This entry records the longitudinal speed of sound, density, estimated Vickers hardness and Debye temperature of 7 crystals that contain nitrogen. The values came from PET-MAD-S 1.6+D3(BJ) calculations run in UPET 0.3.1.

<table>
<tr><th>crystal</th><th>longitudinal speed of sound (km/s)</th><th>density (g/cm³)</th><th>estimated Vickers hardness (GPa)</th><th>elastic Debye temperature (K)</th></tr>
<tr><td>BN (wurtzite)</td><td>15.8</td><td>3.524</td><td>57.5</td><td>1881.37</td></tr>
<tr><td>Al10GaBN12 (P1)</td><td>10.4</td><td>3.596</td><td>20.1</td><td>932.20</td></tr>
<tr><td>Sn3N4 (P31c)</td><td>5.6</td><td>5.804</td><td>6.9</td><td>366.52</td></tr>
<tr><td>Al2Ga2InN5 (Cm)</td><td>7.8</td><td>5.412</td><td>15.9</td><td>645.41</td></tr>
<tr><td>Ge2SnN4 (P2_1/m)</td><td>6.6</td><td>5.568</td><td>8.6</td><td>447.12</td></tr>
<tr><td>Si3Ge3N8 (R-3m)</td><td>10.1</td><td>5.521</td><td>32.1</td><td>983.97</td></tr>
<tr><td>Al4GaN5 (R3m)</td><td>9.7</td><td>3.908</td><td>19.4</td><td>862.13</td></tr>
</table>

At the top of the range for density stood Sn3N4 with 5.804 g/cm³, and at the bottom stood BN with 3.524 g/cm³. The table showed a tendency for the longitudinal speed of sound to be lower in crystals whose density was higher. Si3Ge3N8 and Al2Ga2InN5 were one exception. Although Si3Ge3N8 had the higher density (5.521 g/cm³, against 5.412 g/cm³ for Al2Ga2InN5), its longitudinal speed of sound of 10.1 km/s was higher than the 7.8 km/s of Al2Ga2InN5.